## Work function and mean nearest-neighbour distance of films with (010) faces that contain molybdenum

The table below lists the work function and mean nearest-neighbour distance of 15 films with (010) faces that contain molybdenum, all calculated with PBEsol in GPAW 26.7.0.

```
crystal         crystal structure                    film  work function (eV)  mean nearest-neighbour distance (Å)
TiMoSi2(010)                P-6m2                   5.8 Å               3.781                                2.478
MoP2(010)                  Cmc2_1                   5.6 Å               4.960                                2.283
WMo(010)                     Cmmm                   8.9 Å               4.795                                2.654
AlMo3(010)                   Immm                   8.8 Å               4.825                                2.619
MnMo(010)                    Cmmm                   8.5 Å               4.717                                2.545
Zr3MoC4(010)                 C2/m                   4.9 Å               3.598                                2.143
Ti3MoN2(010)                 Imm2                   6.2 Å               3.609                                2.001
MoSi2C3(010)                 Imm2                  19.2 Å               5.215                                1.874
MoSiGe(010)                  Fdd2                  11.0 Å               4.381                                2.498
Ta2WMo(010)                  Immm                   6.9 Å               4.873                                2.722
CrMo(010)                    Cmmm                  12.8 Å               4.652                                2.515
MoAsP(010)                 Cmc2_1                  17.2 Å               4.786                                2.365
VMo2Si5Ge(010)                 Cm                   4.5 Å               4.591                                2.492
Al2WMoSi2(010)                  –  8 Å, Al at the surface               3.317                                2.590
In2WMoAs2(010)               C2/m                   8.3 Å               4.213                                2.612
```

The work function ranges from 3.317 eV for Al2WMoSi2(010) up to 5.215 eV for MoSi2C3(010). If we compare the work function with the mean nearest-neighbour distance, no clear pattern emerges from these crystals.